**Overview of minimum direct gap, mean nearest-neighbour distance and surface energy in films that contain indium**

The values below are minimum direct gap, mean nearest-neighbour distance and surface energy of 9 films that contain indium, computed with PBEsol as implemented in GPAW.

```
crystal	crystal structure	film	minimum direct gap (eV)	mean nearest-neighbour distance (Å)	surface energy (J/m²)
GaIn2Sb3(100)	Imm2	4.5 Å	1.298	2.67	0.40
GaInAs2(11-20)	P3m1	4.1 Å	1.696	2.46	0.45
In3SbAsP(11-20)	P3m1	8.7 Å	0.888	2.60	0.48
InP(10-10)	wurtzite	3.6 Å	1.749	2.48	0.51
In4AsP3(010)	Cm	8.4 Å	1.407	2.52	0.57
In3As2P(100)	Imm2	8.5 Å	0.988	2.56	0.58
AlIn2As3(010)	Imm2	6.3 Å	0.907	2.54	0.63
In2O3(0001)	R-3c	7.3 Å	1.629	2.06	1.14
AlInO3(010)	Cc	9.1 Å	2.092	1.81	1.29
```

Where the minimum direct gap is larger, the mean nearest-neighbour distance is usually smaller. The tendency does not hold for GaIn2Sb3(100) and AlIn2As3(010). With 1.298 eV against 0.907 eV, GaIn2Sb3(100) leads in minimum direct gap, while its mean nearest-neighbour distance of 2.67 Å is larger than the 2.54 Å of AlIn2As3(010).

Another counterexample is found in InP(10-10) and In2O3(0001). With 1.749 eV, InP(10-10) has a larger minimum direct gap than In2O3(0001) with 1.629 eV, while its mean nearest-neighbour distance (2.48 Å) is larger than that of In2O3(0001) (2.06 Å). The mean minimum direct gap is 1.177 eV among the 5 crystals that contain arsenic and 1.692 eV among the others.